The table below gives the distance to the site's neighbours and change in volume per atom of 11 point defects in crystals that contain bismuth, as calculated with PET-MAD-S 1.6+D3(BJ) in UPET 0.3.1.

| crystal | crystal structure | defect | mean distance to neighbours (Å) | change in volume (%) |
|---|---|---|---|---|
| BiSb3Te5Se | R3m | Br-doped, cell of 40 atoms | 3.04 | 0.954 |
| BiSb3Te6 | R3m | P-doped, cell of 30 atoms | 2.65 | -2.260 |
| BiSbSe3 | Pnma | 25% Sn | 3.06 | -1.281 |
| Bi2TeSe | P3m1 | 16.7% Sn | 3.15 | -0.760 |
| BiSb3Te3S3 | R3m | 16.7% P | 2.68 | -3.786 |
| Bi3SbTe6 | R3m | 16.7% As | 2.86 | -6.493 |
| BiTe | P-3m1 | As-doped, cell of 36 atoms | 3.03 | -1.217 |
| CuBiSCl2 | Cmcm | 16.7% Zn | 2.34 | 1.065 |
| Bi2Sb2Se3S3 | Pm | 8.33% P | 2.66 | -0.499 |
| BiI | C2/m | 8.33% Te | 2.93 | -0.999 |
| BiSb3Se6 | R3m | 16.7% Br | 2.96 | 3.331 |

- The change in volume per atom ranges from -6.493 % for Bi3SbTe6 with 16.7% As to 3.331 % for BiSb3Se6 with 16.7% Br.
- In this table, the change in volume per atom does not follow the distance to the site's neighbours in any clear way.
- BiI with 8.33% Te and BiSb3Se6 with 16.7% Br have nearly the same distance to the site's neighbours (2.93 Å and 2.96 Å), but clearly different changes in volume per atom: -0.999 % and 3.331 %.